Computed mean nearest-neighbour distance and energy above the bulk for single layers that contain bromine

Listed below are 9 single layers that contain bromine together with their mean nearest-neighbour distance and energy above the bulk, as calculated with PET-OMat-S+D3(BJ) using UPET.

| crystal | mean nearest-neighbour distance (Å) | energy above the bulk (J/m²) |
|---|---|---|
| Sb2S2IBr | 2.657 | 0.46 |
| Zr2BrN2Cl | 2.364 | 0.30 |
| NbSe2Br2 | 2.553 | 0.30 |
| Zn2PBr | 2.370 | 0.29 |
| NiBr2 | 2.530 | 0.28 |
| MgBr2 | 2.678 | 0.20 |
| Mg2SnBr6 | 2.720 | 0.19 |
| Bi2I5Br | 3.019 | 0.18 |
| InBr3 | 2.713 | 0.18 |

The mean nearest-neighbour distance ranges from 2.364 Å for Zr2BrN2Cl to 3.019 Å for Bi2I5Br. A crystal with a larger mean nearest-neighbour distance usually has a lower energy above the bulk, with some exceptions. One counterexample is Sb2S2IBr, whose mean nearest-neighbour distance of 2.657 Å is larger than that of Zn2PBr (2.370 Å). Its energy above the bulk of 0.46 J/m² is nevertheless higher than the 0.29 J/m² found for Zn2PBr. Although the mean nearest-neighbour distance of Sb2S2IBr (2.657 Å) is close to that of MgBr2 (2.678 Å), their energy above the bulk differs clearly: 0.46 J/m² against 0.20 J/m².